## Calculated density, formation energy and volume per atom of crystals that contain silver

The table below lists the density, formation energy and volume per atom of 16 crystals that contain silver, calculated with WC in SIESTA.

```
crystal        structure  density (g/cm³)  formation energy (eV/atom)  volume per atom (Å³)
AgMo3         Cu3Au type           10.566                       0.398                  15.5
Cu5Ag3            I4/mmm            9.806                       0.128                  13.6
Ni3Ag3Sn2          P-4m2            9.912                       0.022                  15.4
Ag3Pt         Cu3Au type           13.168                       0.017                  16.4
In2NiAg2Au          P3m1           11.205                      -0.023                  17.3
AgAu                R-3m           14.787                      -0.039                  17.1
ZnAg3         Cu3Au type           10.036                      -0.041                  16.1
In2AgAu3            C2/m           13.562                      -0.075                  18.9
NaAgAs          P6_3/mmc            5.947                      -0.161                  19.2
Cu3AgI4            P-43m            5.974                      -0.290                  28.0
Cu7AgO4             R-3m            6.584                      -0.361                  13.0
Ag2PtCl6           Fm-3m            5.235                      -0.413                  22.0
NaAgO       half-Heusler            5.541                      -0.571                  14.7
Ba6AgBiN2          P-6m2            6.002                      -0.772                  32.3
BaAgAs          P6_3/mmc            6.552                      -0.875                  27.0
NaAgCl2           P4/mmm            4.033                      -1.328                  20.8
```

As a rule, the higher the density, the higher the formation energy, though not without exceptions. Cu5Ag3 and In2AgAu3 break the rule: In2AgAu3 has a higher density (13.562 g/cm³ against 9.806 g/cm³) and still a lower formation energy (-0.075 eV/atom against 0.128 eV/atom). Start with the extremes: the formation energy is highest for AgMo3, at 0.398 eV/atom, and lowest for NaAgCl2, at -1.328 eV/atom. Averaged over the 3 crystals that contain sodium, the formation energy is -0.687 eV/atom. The remaining crystals average -0.179 eV/atom.